Table of density and mean nearest-neighbour distance for crystals that contain tellurium

I ran MACE-MPA-0 calculations in MACE 0.3.16 for 8 crystals that contain tellurium, and the table collects their density and mean nearest-neighbour distance. Mean atomic masses are not from the calculations but from the formulas.

| crystal | density (g/cm³) | mean atomic mass (u) | mean nearest-neighbour distance (Å) |
|---|---|---|---|
| Mg2ZnCdTe4 (Pm) | 4.50 | 92 | 2.77 |
| Zn2TeS (R3m) | 4.88 | 73 | 2.44 |
| Pb6Te5Se (P-3m1) | 7.86 | 163 | 3.24 |
| W2TeO9 (P-3m1) | 6.23 | 53 | 1.92 |
| MgTe (R3m) | 3.67 | 76 | 2.81 |
| Zn2Hg2TeSeS2 (Pm) | 6.21 | 100 | 2.47 |
| KTe2O6 (Fd-3m) | 4.48 | 43 | 2.13 |
| Pd4Te3S5 (R3) | 6.57 | 81 | 2.43 |

- Mean nearest-neighbour distance ranges from 1.92 Å for W2TeO9 up to 3.24 Å for Pb6Te5Se.
- On the whole, mean nearest-neighbour distance rises with mean atomic mass in this table, with some exceptions.
- Zn2Hg2TeSeS2 does not fit the trend. Compared with MgTe, its mean atomic mass is higher (100 u against 76 u), while its mean nearest-neighbour distance is smaller (2.47 Å against 2.81 Å).